Computed values of band gap, mean nearest-neighbour distance and density for crystals of space group Cm that contain phosphorus

Values of band gap, mean nearest-neighbour distance and density are given for 11 crystals of space group Cm that contain phosphorus. All were obtained from r2SCAN+rVV10 calculations performed with VASP.

\begin{tabular}{lrrr}
\hline
crystal & band gap (eV) & mean nearest-neighbour distance (Å) & density (g/cm³) \\
\hline
Al3PSeS2 & 1.960 & 2.2982 & 2.62 \\
AlB2PN2 & 1.728 & 1.5915 & 2.23 \\
Al2GaInAs2P2 & 1.256 & 2.4249 & 4.12 \\
AlSbP2 & 0.566 & 2.4054 & 3.69 \\
Al2GaInSbAsP2 & 0.331 & 2.4609 & 4.28 \\
Al2GaInSb2P2 & 0.329 & 2.4989 & 4.41 \\
In5Sb2P3 & 0.265 & 2.6046 & 5.24 \\
B2PN & 0.000 & 1.6150 & 2.87 \\
TaNbP2 & 0.000 & 2.5328 & 8.77 \\
TaNb3As2P2 & 0.000 & 2.5579 & 8.32 \\
AlBPN & 0.000 & 1.7268 & 2.71 \\
\hline
\end{tabular}

The table shows a tendency for the density to rise with the mean nearest-neighbour distance. Al3PSeS2 and B2PN are one exception. Al3PSeS2 has the larger mean nearest-neighbour distance of the two, 2.2982 Å compared with 1.6150 Å, while its density, 2.62 g/cm³, is lower than that of B2PN, 2.87 g/cm³. In5Sb2P3 and TaNbP2 also run counter to the tendency. Although In5Sb2P3 has the larger mean nearest-neighbour distance, at 2.6046 Å compared with 2.5328 Å, its density of 5.24 g/cm³ is lower than the 8.77 g/cm³ of TaNbP2. Of the crystals listed, TaNbP2 has the highest density (8.77 g/cm³) and AlB2PN2 the lowest (2.23 g/cm³).